Substitution energy, change in volume per atom and distance to the site's neighbours of point defects in crystals that contain sulfur, calculated values

Listed in this table are 18 point defects in crystals that contain sulfur, together with their substitution energy, change in volume per atom and distance to the site's neighbours. All values were calculated with PBE+D3(BJ) using GPAW 26.7.0.

| crystal | crystal structure | defect | substitution energy (eV) | change in volume (%) | mean distance to neighbours (Å) |
|---|---|---|---|---|---|
| WMoS4 | R3m | In-doped, cell of 24 atoms | 5.49 | 3.0 | 2.537 |
| WS2 | P6_3/mmc | Ga-doped, +4.5% biaxial strain in the (0001) plane, cell of 24 atoms | 3.69 | −0.6 | 2.483 |
| NbW3S8 | P-6m2 | Sb-doped, cell of 36 atoms | 2.83 | 1.5 | 2.767 |
| W3MoS8 | Pmm2 | P-doped, cell of 24 atoms | 1.83 | −0.9 | 2.419 |
| W2TeS3 | P3m1 | As-doped, cell of 24 atoms | 1.77 | −0.1 | 2.550 |
| Al4TeSe2S | P3m1 | As-doped, cell of 32 atoms | 1.73 | −1.2 | 2.416 |
| SnS2 | CdI2 type | Bi-doped, −2.4% biaxial strain in the (0001) plane, cell of 27 atoms | 1.54 | 0.5 | 2.679 |
| In4TeSe2S | P3m1 | Pb-doped, cell of 32 atoms | 1.13 | 1.3 | 2.878 |
| Ga8Se5S3 | Cm | Br-doped, cell of 32 atoms | 1.13 | 1.5 | 2.709 |
| Ga2SeS | P-6m2 | Br-doped, cell of 32 atoms | 0.81 | 0.7 | 2.683 |
| Ga4Se3S | P3m1 | Te-doped, cell of 32 atoms | 0.70 | 1.6 | 2.618 |
| TaWS4 | P-6m2 | I-doped, cell of 24 atoms | 0.64 | 3.8 | 2.815 |
| Ga3InSe2S2 | P3m1 | Zn-doped, cell of 32 atoms | 0.53 | −2.3 | 2.370 |
| WMoTeS3 | P3m1 | V-doped, cell of 24 atoms | 0.08 | −0.5 | 2.501 |
| WSeS | P-6m2 | Mo-doped, cell of 36 atoms | −0.38 | −0.1 | 2.517 |
| SnSeS | Cm | Br-doped, cell of 24 atoms | −0.41 | 1.7 | 2.883 |
| WMoSeS3 | P3m1 | Ta-doped, cell of 36 atoms | −0.54 | 0.5 | 2.495 |
| VWTe2S2 | P3m1 | Br-doped, cell of 24 atoms | −0.77 | −1.0 | 2.558 |

Taken as a whole, the table shows a larger distance to the site's neighbours for crystals whose change in volume per atom is larger. Compare In-doped WMoS4 and Pb-doped In4TeSe2S: the change in volume per atom is larger for In-doped WMoS4 (3.0 % against 1.3 %), whereas the distance to the site's neighbours of In-doped WMoS4 is smaller (2.537 Å against 2.878 Å). This does not follow the tendency.

The 4 crystals that contain molybdenum have a mean distance to the site's neighbours of 2.488 Å, while the remaining crystals have a mean of 2.638 Å. The distance to the site's neighbours ranges from 2.370 Å for Zn-doped Ga3InSe2S2 to 2.883 Å for Br-doped SnSeS.

All defects considered are neutral. Their energies are given for atoms exchanged with the pure elements.